# Calculated formation energy and net spin moment per atom of crystals that contain ruthenium

This table holds formation energy and net spin moment per atom for 11 crystals that contain ruthenium. The calculations used PBE as implemented in GPAW 26.7.0.

| crystal | formation energy (eV/atom) | net moment per atom (μB) |
|---|---|---|
| Cu2Ru (antifluorite) | 0.885 | 0.6 |
| CoCu2Ru (Heusler) | 0.390 | 0.8 |
| FeRu (Cmmm) | 0.258 | 1.7 |
| Zn2FeRu3Ge2 (I4mm) | −0.061 | 0.3 |
| AlCoCuRu (F-43m) | −0.081 | 0.4 |
| AlCoNiRu (F-43m) | −0.160 | 0.5 |
| AlCoRuSn (P4mm) | −0.247 | 0.1 |
| TaRuO4 (Cmmm) | −1.878 | 0.2 |
| Ti2IrRuO8 (Cmm2) | −1.904 | 0.1 |
| Ba2ZrRuO6 (C2/m) | −2.360 | 0.2 |
| Ba2TaRuO6 (P4/mmm) | −2.399 | 0.1 |

The formation energy is highest for Cu2Ru, with 0.885 eV/atom, and lowest for Ba2TaRuO6, with −2.399 eV/atom. Crystals with a higher formation energy mostly have a larger net spin moment per atom as well. AlCoRuSn and Ba2ZrRuO6 break the trend. With −0.247 eV/atom, the formation energy of AlCoRuSn is higher than the −2.360 eV/atom of Ba2ZrRuO6. The net spin moment per atom of AlCoRuSn is smaller, though: 0.1 μB against 0.2 μB. For the 4 crystals that contain oxygen, the formation energy averages −2.135 eV/atom. The remaining crystals average 0.141 eV/atom.